Crystals of three elements: calculated longitudinal speed of sound, Young's modulus and bulk modulus

For 7 crystals of three elements, longitudinal speed of sound, Young's modulus and bulk modulus were computed using PET-OMat-S in UPET 0.3.1, and the results are collected below.

| crystal | structure | longitudinal speed of sound (km/s) | Young's modulus (GPa) | bulk modulus (GPa) |
|---|---|---|---|---|
| LuTlTe2 | R-3m | 2.69 | 46.25 | 31.2 |
| ZrTiSi2 | Pmmm | 5.71 | 93.15 | 114.7 |
| Zn2AlCo3 | I4/mmm | 5.89 | 212.39 | 161.8 |
| Zn2Ni6C | Fm-3m | 5.77 | 201.80 | 179.4 |
| CrCoO3 | R3c | 7.90 | 290.63 | 194.3 |
| WMoC | R3m | 5.75 | 289.74 | 281.4 |
| Co3Ir3W2 | Amm2 | 5.41 | 401.56 | 298.8 |

Between LuTlTe2 (46.25 GPa) and Co3Ir3W2 (401.56 GPa) lies the whole spread of Young's modulus in this table. Broadly, where the Young's modulus is higher, the bulk modulus is higher too. Not every pair fits. Zn2AlCo3 has 212.39 GPa for the Young's modulus and Zn2Ni6C has 201.80 GPa, but the bulk modulus of Zn2AlCo3 (161.8 GPa) is lower than that of Zn2Ni6C (179.4 GPa). The 3 crystals that contain cobalt have a mean Young's modulus of 301.53 GPa. The others average 157.74 GPa.